For 13 crystals that contain hafnium, the table shows mean nearest-neighbour distance and effective hole mass. These are results of r2SCAN calculations run in VASP.

| crystal | structure | mean nearest-neighbour distance (Å) | hole mass (mₑ) |
|---|---|---|---|
| HfTi3O8 | Pmmm | 1.9703 | 2.173 |
| Zr2HfTiO8 | Cmm2 | 2.0232 | 2.053 |
| KYHf2O6 | P4/mmm | 2.1845 | 1.574 |
| Hf3GeO8 | P-4m2 | 1.9912 | 1.421 |
| BaSr2Hf3O9 | P4/mmm | 2.2250 | 1.312 |
| La2MgHfO6 | R-3 | 2.1248 | 1.115 |
| ZrHfPb2O6 | R3m | 2.1117 | 0.850 |
| ZrHf2O6 | P-3m1 | 2.1775 | 0.711 |
| SrHfS3 | P3m1 | 2.6376 | 0.693 |
| ZrHfSN2 | Cm | 2.2170 | 0.492 |
| Hf2NiPtGe2 | P-4m2 | 2.5553 | 0.399 |
| Sr2Hf2TeO5 | I422 | 2.3370 | 0.384 |
| HfCoBi | half-Heusler | 2.6603 | 0.363 |

As a rule, though with exceptions, a crystal with a larger effective hole mass here has a smaller mean nearest-neighbour distance. One exception: KYHf2O6 has a larger effective hole mass than ZrHfPb2O6, 1.574 mₑ against 0.850 mₑ, but a larger mean nearest-neighbour distance, 2.1845 Å against 2.1117 Å. The mean nearest-neighbour distance ranges from 1.9703 Å for HfTi3O8 to 2.6603 Å for HfCoBi.